For 9 crystals that contain gallium, the table gives the minimum direct gap, mean nearest-neighbour distance and density as RPBE calculations in GPAW 26.7.0 yield them. The calculations play no part in the mean atomic mass, which the formula already gives.

| crystal | structure | mean atomic mass (u) | minimum direct gap (eV) | mean nearest-neighbour distance (Å) | density (g/cm³) |
|---|---|---|---|---|---|
| GaAlN2 | P3m1 | 31.2 | 2.5 | 1.94 | 4.443 |
| Sc2GaN3 | P3m1 | 33.6 | 2.2 | 2.07 | 3.957 |
| AlGaCu2O4 | P-3m1 | 36.0 | 1.7 | 1.93 | 5.304 |
| AlGa2P3 | I-4m2 | 43.2 | 1.7 | 2.41 | 3.314 |
| Al3GaAs2P2 | Fmm2 | 45.3 | 1.6 | 2.44 | 3.300 |
| Y2GaN3 | P3m1 | 48.3 | 1.2 | 2.15 | 4.807 |
| Ga2InN3 | Imm2 | 49.4 | 0.5 | 2.03 | 6.023 |
| GaInN2 | R-3m | 53.1 | 0.5 | 2.23 | 7.617 |
| LuYGaN3 | Imm2 | 62.6 | 1.3 | 2.29 | 7.911 |

As a rule, the crystals with the higher mean atomic mass also show the higher density. One exception involves Al3GaAs2P2 and GaAlN2. Although Al3GaAs2P2 has the higher mean atomic mass, with 45.3 u against 31.2 u, its density of 3.300 g/cm³ is lower than that of GaAlN2, 4.443 g/cm³. Al3GaAs2P2 has heavier atoms than GaAlN2 and is still the less dense crystal. Each atom occupies 22.80 Å³ on average, compared with 11.65 Å³, and this accounts for the difference. Al3GaAs2P2 has the lowest density of the set and LuYGaN3 the highest, with 3.300 g/cm³ and 7.911 g/cm³. Of the crystals in the table, 4 contain aluminium. Their mean density is 4.090 g/cm³, against 6.063 g/cm³ for the remainder.